The table lists Debye temperature, longitudinal speed of sound and minimum optical phonon frequency for 16 crystals of space group P3m1, calculated with PET-OMAD-S in UPET. The mean atomic mass is given by the formula rather than calculated.

| crystal | elastic Debye temperature (K) | mean atomic mass (u) | longitudinal speed of sound (km/s) | min. optical phonon at Γ (cm⁻¹) |
|---|---|---|---|---|
| AgAuI2 | 96 | 139.7 | 2.60 | 16.9 |
| Cd5HgSeS5 | 193 | 83.5 | 3.80 | 19.9 |
| Ga2InBi2Sb | 169 | 132.3 | 3.09 | 23.0 |
| HgCdSe2 | 153 | 117.7 | 3.16 | 23.7 |
| Ga2InSb3 | 214 | 103.3 | 3.66 | 31.3 |
| SiGe11 | 341 | 68.9 | 4.96 | 39.5 |
| Si4Ge3Sn2C3 | 432 | 50.3 | 6.02 | 46.8 |
| Ga3AsP2 | 365 | 57.7 | 5.33 | 59.2 |
| Nb3VSiC3 | 620 | 49.2 | 7.53 | 64.5 |
| Si7C | 608 | 26.1 | 8.38 | 79.6 |
| VWSi2C4 | 519 | 42.4 | 7.12 | 82.5 |
| B3SbAsP | 593 | 43.3 | 7.16 | 96.1 |
| NbW2CN2 | 553 | 83.4 | 6.56 | 103.0 |
| SrGaSnH | 269 | 69.3 | 3.81 | 107.0 |
| ScGaInN3 | 553 | 45.3 | 6.84 | 111.7 |
| Al2GaPN2 | 580 | 30.4 | 7.65 | 126.8 |

Sorting by longitudinal speed of sound roughly sorts by Debye temperature as well, with higher Debye temperatures mostly among crystals of higher longitudinal speed of sound. An exception: VWSi2C4 has a higher longitudinal speed of sound than NbW2CN2 (7.12 km/s against 6.56 km/s), yet its Debye temperature is lower (519 K against 553 K). These results say nothing about whether every crystal listed can be made. Some have only been proposed on paper.